Table of Fermi velocity and density of states near the Fermi level for crystals with the Heusler structure

For 19 crystals with the Heusler structure, we calculated the Fermi velocity and density of states near the Fermi level with LDA (VWN) in FLEUR MaX-R8.1, and the results are collected below. The crystal structures were relaxed beforehand with r2SCAN. No calculation is needed for the mean atomic mass, which is fixed by the chemical formula.

```
crystal  mean Fermi velocity (×10⁵ m/s)  mean atomic mass (u)  DOS within 0.2 eV of the Fermi level (states/eV per atom)
ZnCu2Ge                            8.78                 66.28                                                        0.3
AlCuPd2                            7.25                 75.84                                                        0.4
Ni2CuSi                            6.10                 52.25                                                        0.5
TiCo2Ge                            1.92                 59.59                                                        0.8
LiCo2Ge                            3.49                 49.36                                                        0.7
LiCu2Ge                           10.79                 51.67                                                        0.2
Cu2AgGe                            9.73                 76.90                                                        0.2
AlFeCo2                            5.10                 50.17                                                        0.3
Al2NiRu                            4.50                 53.43                                                        0.4
Ni2AuSi                            6.50                 85.61                                                        0.5
Al2CoRu                            4.38                 53.49                                                        0.6
CoCu2Sn                            3.70                 76.18                                                        0.8
CuPd2Sn                            8.85                 98.77                                                        0.4
LiNi2Si                            5.22                 38.10                                                        0.6
InCuPd2                            7.96                 97.80                                                        0.4
AlGaCo2                            2.83                 53.64                                                        0.6
CuPd2Ge                            6.93                 87.25                                                        0.5
MnCo2Ge                            4.78                 61.36                                                        0.3
Al2RhRu                            7.81                 64.49                                                        0.3
```

Broadly speaking, crystals whose density of states near the Fermi level is higher mostly have a lower Fermi velocity. Comparing CuPd2Ge and MnCo2Ge shows an exception. The density of states near the Fermi level is higher for CuPd2Ge (0.5 states/eV per atom) than for MnCo2Ge (0.3 states/eV per atom). The Fermi velocity, however, is higher for CuPd2Ge (6.93 ×10⁵ m/s) than for MnCo2Ge (4.78 ×10⁵ m/s). In this set, TiCo2Ge has the lowest Fermi velocity, at 1.92 ×10⁵ m/s, and LiCu2Ge the highest Fermi velocity, at 10.79 ×10⁵ m/s. The 7 crystals that contain cobalt have a mean Fermi velocity of 3.74 ×10⁵ m/s, compared with 7.54 ×10⁵ m/s for the rest.